# The Poisson's ratio and elastic constant C33 of crystals of space group R3m

In the following table I have gathered the Poisson's ratio and elastic constant C33 of 14 crystals of space group R3m, which were obtained from r2SCAN calculations carried out in GPAW.

| crystal | Poisson's ratio | C33 (GPa) |
|---|---|---|
| Li3NbTe3Se | 0.28 | 13.0 |
| NbAg3Te3Se | 0.28 | 35.5 |
| NbAu3Te3Se | 0.27 | 55.4 |
| NbCu3Te3Se | 0.23 | 60.2 |
| Hg2TeSe | 0.37 | 71.7 |
| Cd2TeSe | 0.35 | 74.5 |
| Hg2SeS | 0.38 | 82.7 |
| Cd2SeS | 0.37 | 89.6 |
| ZnCdSe2 | 0.34 | 104.8 |
| GaAlSb2 | 0.25 | 112.1 |
| ZnAlSbSe | 0.27 | 115.5 |
| AlCdAsSe | 0.31 | 125.2 |
| ZnAlPSe | 0.28 | 152.5 |
| GaAlAs2 | 0.25 | 153.3 |

The Poisson's ratio ranges from 0.23 for NbCu3Te3Se, which has the lowest Poisson's ratio, up to 0.38 for Hg2SeS, which has the highest Poisson's ratio. In this table, the elastic constant C33 and the Poisson's ratio do not seem to be related in any clear way. If the table is split into the 4 crystals that contain cadmium and the others, the mean Poisson's ratio is 0.34 for the first group and 0.29 for the second. Moving down the group in NbCu3Te3Se 0.23, NbAg3Te3Se 0.28, NbAu3Te3Se 0.27, where only one element is varied, the Poisson's ratio does not follow a consistent direction.

Whether all of these crystals can be made is not something these calculations can show, and some of them are purely hypothetical.